## Results for point defects in crystals that contain selenium (distance to the site's neighbours, maximum gap near the Fermi level and change in volume per atom)

Here are 12 point defects in crystals that contain selenium. For each I give the distance to the site's neighbours, maximum gap near the Fermi level and change in volume per atom as I calculated them at the r2SCAN+D3(BJ) level with the unnamed code.

| crystal | crystal structure | defect | mean distance to neighbours (Å) | max. gap near the Fermi level (eV) | change in volume (%) |
|---|---|---|---|---|---|
| Cu2GeSe2S | Cmc2_1 | N-doped, cell of 36 atoms | 1.94 | 0.4 | −2.986 |
| Mo4TeSe4S3 | Pm | P-doped, cell of 24 atoms | 2.41 | 0.3 | −1.407 |
| WMoSe2S2 | Pm | 25% Re | 2.44 | 0.6 | −0.210 |
| Cd3TeSe2 | P3m1 | 12.5% P | 2.49 | 0.8 | −1.392 |
| Se | P3_121 | 3.7% Al | 2.49 | 0.3 | −5.057 |
| MoSeS | P-6m2 | Sb-doped, cell of 24 atoms | 2.55 | 0.4 | 3.950 |
| W2SeS3 | P-3m1 | 16.7% As | 2.60 | 0.6 | 0.841 |
| SnSe2 | CdI2 type | 5.56% Hf | 2.70 | 0.8 | 0.140 |
| InSe | P-6m2 | Te-doped, cell of 32 atoms | 2.80 | 0.8 | 1.542 |
| HfSe2 | CdI2 type | La-doped, cell of 27 atoms | 2.92 | 0.9 | 2.457 |
| Sb2Te2Se | R-3m | Cl-doped, cell of 35 atoms | 2.99 | 0.3 | −0.077 |
| AlCuSe2 | I-42d | Br-doped, cell of 32 atoms | 3.15 | 0.9 | 1.523 |

The distance to the site's neighbours ranges from 1.94 Å for N-doped Cu2GeSe2S up to 3.15 Å for Br-doped AlCuSe2. Where the change in volume per atom is larger, the distance to the site's neighbours is mostly larger as well.

An exception I noticed is Sb-doped MoSeS: its change in volume per atom of 3.950 % is above the −0.077 % of Cl-doped Sb2Te2Se, but its distance to the site's neighbours, 2.55 Å, is smaller than the 2.99 Å I get for Cl-doped Sb2Te2Se. I averaged the distance to the site's neighbours separately: 2.39 Å for the 5 crystals that contain sulfur, and 2.79 Å for the rest.